Calculated formation energy, lattice parameter a, density and net spin moment per atom of crystals of space group Im-3m that contain cobalt

Using r2SCAN in the unnamed plane-wave code, we calculate the formation energy, lattice parameter a, density and net spin moment per atom for each of 6 crystals of space group Im-3m that contain cobalt. The table shows the values.

| crystal | formation energy (eV/atom) | a (Å) | density (g/cm³) | net moment per atom (μB) |
|---|---|---|---|---|
| Mn3AlCo4 | -0.2616 | 5.670 | 7.79 | 1.5 |
| HfV3Co4 | -0.1685 | 5.929 | 9.03 | 0.9 |
| Hf3VCo4 | -0.3291 | 6.209 | 11.41 | 0.7 |
| Al3FeCo4 | -0.4466 | 5.652 | 6.85 | 0.6 |
| HfAl3Co4 | -0.4618 | 5.845 | 8.23 | 0.1 |
| TiAl3Co4 | -0.5412 | 5.729 | 6.44 | 0.1 |

The formation energy is highest for HfV3Co4, at -0.1685 eV/atom, and lowest for TiAl3Co4, at -0.5412 eV/atom. As a tendency, the table pairs a higher formation energy with a larger net spin moment per atom. HfV3Co4 and Mn3AlCo4 go against this tendency: HfV3Co4 has the higher formation energy (-0.1685 eV/atom against -0.2616 eV/atom), yet its net spin moment per atom is smaller, 0.9 μB against 1.5 μB.